## Calculated values of density, band gap and lattice parameter b for crystals of space group P2_1/m that contain germanium

The table lists the density, band gap and lattice parameter b of 8 crystals of space group P2_1/m that contain germanium, calculated with r2SCAN in GPAW.

```
crystal   density (g/cm³)  band gap (eV)   b (Å)
Ge3Sn                 5.4           0.00  4.1336
SiGe3                 4.6           0.28  3.9579
SiGe                  3.9           0.71  3.9347
Si3Ge                 3.1           0.50  3.8740
Ge3C                  5.4           0.00  3.7213
PdPtSiGe             10.6           0.00  3.6029
Pd4SiGe3              8.8           0.00  3.5226
Si2GeN4               4.0           4.33  2.9674
```

Values of the density lie between 3.1 g/cm³, for Si3Ge, and 10.6 g/cm³, for PdPtSiGe. The density mostly decreases as the band gap increases. Si2GeN4 departs from this trend. Its band gap is larger than that of Si3Ge (4.33 eV against 0.50 eV), yet its density is higher (4.0 g/cm³ against 3.1 g/cm³).